For 8 elemental crystals, density and volume per atom were computed at the r2SCAN level with VASP 6.6.1, as listed below.

```
crystal	structure	density (g/cm³)	volume per atom (Å³)
Co	P6_3/mmc	9.82	9.97
O	P2/c	2.23	11.90
Ge	P4_32_12	5.77	20.91
Ge	Ia-3	5.70	21.15
Zr	Pm-3n	6.53	23.19
Mg	P6/mmm	1.63	24.80
Br	hcp	4.75	27.96
Te	fcc	7.50	28.27
```

- The density is highest for Co at 9.82 g/cm³ and lowest for Mg at 1.63 g/cm³.
- In this set, density shows no clear dependence on volume per atom.
- Mean atomic mass in u divided by volume per atom in Å³, times 1.6605, gives the density in g/cm³.